The mean nearest-neighbour distance and formation energy of 21 crystals that contain tin were obtained from optB88-vdW calculations performed with SIESTA 5.4.2 and are collected in the table. The mean atomic mass is not a result of the calculations but follows directly from the chemical formula.

| crystal | mean atomic mass (u) | mean nearest-neighbour distance (Å) | formation energy (eV/atom) |
|---|---|---|---|
| TiSiSn2O8 (C2/m) | 36.78 | 1.90 | -2.34 |
| Ge3Sn3N8 (Imm2) | 49.01 | 2.05 | 0.02 |
| SnC (P3m1) | 65.36 | 2.10 | 1.19 |
| PtSnS4 (C2/m) | 73.67 | 2.47 | -0.56 |
| Cu2HgSnSe4 (I-42m) | 95.28 | 2.52 | -0.25 |
| ZnSnS2 (Imma) | 62.05 | 2.53 | -0.48 |
| TiSnAs2S2 (Imm2) | 63.42 | 2.56 | -0.57 |
| Si5Sn7 (C2) | 80.95 | 2.59 | 0.13 |
| Ni2Pd4Sn3 (Amm2) | 99.91 | 2.64 | -0.28 |
| SiSn (zinc blende) | 73.40 | 2.65 | 0.15 |
| Ni3Pd3Sn2 (Pmm2) | 91.59 | 2.66 | -0.19 |
| Sr5CaGeSnO2 (Amm2) | 70.15 | 2.67 | -1.82 |
| CdSnS2 (P4mm) | 73.81 | 2.68 | -0.48 |
| LiMgPdSn (F-43m) | 64.09 | 2.83 | -0.59 |
| LiMgAuSn (F-43m) | 86.73 | 2.91 | -0.40 |
| CdSnTe2 (P-6m2) | 121.58 | 2.92 | -0.12 |
| Sc4GeSnTe8 (C222) | 99.43 | 2.92 | -0.89 |
| Ag3Sn (Pmmn) | 110.58 | 2.97 | 0.01 |
| Na6ZnSn2 (C2/m) | 48.97 | 2.99 | -0.21 |
| SnSb (I-4m2) | 120.23 | 3.17 | 0.03 |
| CaHgSn2 (P4/mmm) | 119.52 | 3.31 | -0.55 |

The highest formation energy in the table is found for SnC (1.19 eV/atom), and the lowest for TiSiSn2O8 (-2.34 eV/atom). The formation energy and the mean atomic mass appear to be unrelated within this set.